### Calculated Young's modulus and mean nearest-neighbour distance for crystals that contain gallium

What follows is a table of 16 crystals that contain gallium with their Young's modulus and mean nearest-neighbour distance. None of the values is measured. All were calculated at the r2SCAN level using VASP.

| crystal | Young's modulus (GPa) | mean nearest-neighbour distance (Å) |
|---|---|---|
| GaB2PN2 (I-4m2) | 403.9 | 1.78 |
| ScAlGaN3 (P3m1) | 370.5 | 2.11 |
| Sc2AlGaN4 (P2/m) | 348.1 | 2.13 |
| GaB2As3 (P3m1) | 200.7 | 2.13 |
| GaInN2 (P3m1) | 190.9 | 2.00 |
| GaBiSeO6 (P312) | 188.1 | 1.89 |
| AlGaPN (Pmm2) | 187.7 | 2.07 |
| MgTiGaIr (F-43m) | 168.7 | 2.69 |
| GaP (P4_2/mnm) | 108.2 | 2.34 |
| Ga4InAs5 (I-4) | 107.2 | 2.47 |
| Al3GaSbAs3 (Pm) | 101.6 | 2.48 |
| AlGa2Ag3S6 (P31m) | 70.9 | 2.42 |
| GaInSb2 (R3m) | 66.8 | 2.71 |
| GaTlSb2 (P-4m2) | 56.3 | 2.74 |
| GaAs (NiAs type) | 52.6 | 2.67 |
| GaAgTe2 (P-4m2) | 45.4 | 2.69 |

No crystal in the table exceeds GaB2PN2 in Young's modulus, which reaches 403.9 GPa there, and none falls below GaAgTe2, at 45.4 GPa. There is an inverse tendency here: a higher Young's modulus usually comes with a smaller mean nearest-neighbour distance. One exception is MgTiGaIr compared with AlGa2Ag3S6. Although the Young's modulus of MgTiGaIr is higher, at 168.7 GPa against 70.9 GPa, its mean nearest-neighbour distance of 2.69 Å is larger than the 2.42 Å of AlGa2Ag3S6. Another case runs against the tendency. ScAlGaN3 has a higher Young's modulus than GaBiSeO6, 370.5 GPa compared with 188.1 GPa, but its mean nearest-neighbour distance of 2.11 Å is larger than the 1.89 Å found for GaBiSeO6. Among the crystals, 5 contain nitrogen. Their mean Young's modulus is 300.2 GPa, whereas that of the others is 106.0 GPa.